The table lists the volume per atom and minimum direct gap of 11 crystals that contain beryllium. The values were calculated with PBEsol in ABINIT.

| crystal | structure | volume per atom (Å³) | minimum direct gap (eV) |
|---|---|---|---|
| ZnBeSn2As4 | I-4 | 23.410 | 0.37 |
| ZnBeTeSe | P3m1 | 22.204 | 1.32 |
| BeTe | zinc blende | 22.068 | 3.65 |
| BeTe | wurtzite | 22.055 | 2.78 |
| Zn2BeS3 | R3m | 17.511 | 2.79 |
| BeSe | zinc blende | 16.883 | 4.29 |
| CaBe2P2 | P-3m1 | 15.611 | 1.34 |
| BeS | zinc blende | 14.154 | 5.53 |
| ZnBeO2 | C2/m | 10.217 | 2.41 |
| Be2C | antifluorite | 6.671 | 4.11 |
| BeO | rock salt | 5.910 | 8.71 |

- The table shows a tendency. The larger the minimum direct gap, the smaller the volume per atom, in most cases.
- The tendency does not hold for BeTe (zinc blende) and CaBe2P2. The minimum direct gap of BeTe (zinc blende) is larger: 3.65 eV against 1.34 eV. But its volume per atom is larger: 22.068 Å³ against 15.611 Å³.
- Averaged over the 4 crystals that contain zinc, the minimum direct gap is 1.72 eV. Averaged over the others, it is 4.34 eV.
- The minimum direct gap of BeO is 8.71 eV. This is the largest value in the table. The minimum direct gap of ZnBeSn2As4 is the smallest, at 0.37 eV.
- Going down the group gives the series BeS 5.53 eV, BeSe 4.29 eV, BeTe (zinc blende) 3.65 eV. The minimum direct gap drops at every step.